**Computed Poisson's ratio, shear modulus and longitudinal speed of sound of crystals that contain sulfur**

The table lists the Poisson's ratio, shear modulus and longitudinal speed of sound of 13 crystals that contain sulfur. All values were calculated with PET-OMat-S in UPET.

| crystal | structure | Poisson's ratio | shear modulus (GPa) | longitudinal speed of sound (km/s) |
|---|---|---|---|---|
| Hg5TeSe2S2 | I-4m2 | 0.3496 | 14.0 | 2.9 |
| Hg5Te2S3 | R3m | 0.3459 | 13.8 | 2.8 |
| ZnCd2HgSe2S2 | Pm | 0.3354 | 18.0 | 3.6 |
| InTlCu2Se2S2 | C2 | 0.3301 | 20.5 | 3.7 |
| CdPbS2 | C2/m | 0.3175 | 24.1 | 3.7 |
| Al4TeSeS2 | Pm | 0.3026 | 15.0 | 4.3 |
| ScMnS2 | P4/mmm | 0.2898 | 43.1 | 6.1 |
| GePb3S4 | P4/mmm | 0.2859 | 27.2 | 3.7 |
| MgCd2Se2S | P3m1 | 0.2811 | 32.5 | 4.4 |
| MgBe3HgS5 | R3m | 0.2785 | 35.6 | 5.6 |
| Mg3PbSe2S2 | Cmmm | 0.2694 | 32.5 | 4.7 |
| Fe8Te6SeS | Amm2 | 0.2331 | 18.1 | 2.9 |
| SrCaS2 | P4/mmm | 0.2160 | 35.1 | 5.6 |

- Crystals with a higher shear modulus mostly have a lower Poisson's ratio. There are exceptions.
- The trend does not hold for ScMnS2 and Fe8Te6SeS. Shear modulus: 43.1 GPa for ScMnS2, 18.1 GPa for Fe8Te6SeS. Poisson's ratio: 0.2898 for ScMnS2, 0.2331 for Fe8Te6SeS. So ScMnS2 has the higher shear modulus, but its Poisson's ratio is higher.
- A similar shear modulus does not mean a similar Poisson's ratio. MgBe3HgS5 and SrCaS2 have 35.6 GPa and 35.1 GPa, but 0.2785 and 0.2160.